The table below lists transverse speed of sound, volume per atom and elastic constant C33 for 16 crystals of space group P-3m1, all calculated at the PET-MAD-S 1.6 level with UPET 0.3.1.

| crystal | transverse speed of sound (km/s) | volume per atom (Å³) | C33 (GPa) |
|---|---|---|---|
| KTlCl2 | 1.55 | 32.3 | 36 |
| Al2GaInSe6 | 1.85 | 24.4 | 39 |
| RbKZrF6 | 2.09 | 16.5 | 41 |
| BaCa2Sb2 | 2.21 | 39.0 | 44 |
| Li5AgCl6 | 2.66 | 17.6 | 70 |
| ZnSn2Te3 | 1.55 | 29.1 | 71 |
| Pb3SeS2 | 1.83 | 27.7 | 73 |
| Sn3SeS2 | 2.25 | 25.6 | 76 |
| CaCd2As2 | 2.30 | 24.2 | 89 |
| GeSn | 2.00 | 29.5 | 99 |
| AgAuSn2 | 1.49 | 23.2 | 127 |
| Be2PbP2 | 2.62 | 17.1 | 135 |
| AgAuPd6Sn4 | 1.44 | 17.4 | 182 |
| Re2MoO9 | 4.31 | 13.3 | 325 |
| Be2CdN2 | 3.71 | 8.9 | 346 |
| SiC5 | 9.58 | 7.2 | 988 |

Where the elastic constant C33 is higher, the volume per atom is usually smaller. For GeSn and RbKZrF6, things go the other way: GeSn leads in elastic constant C33 with 99 GPa against 41 GPa, but its volume per atom is larger, at 29.5 Å³ compared with 16.5 Å³. At 988 GPa, the elastic constant C33 of SiC5 is the highest in the set, while KTlCl2 comes lowest with 36 GPa.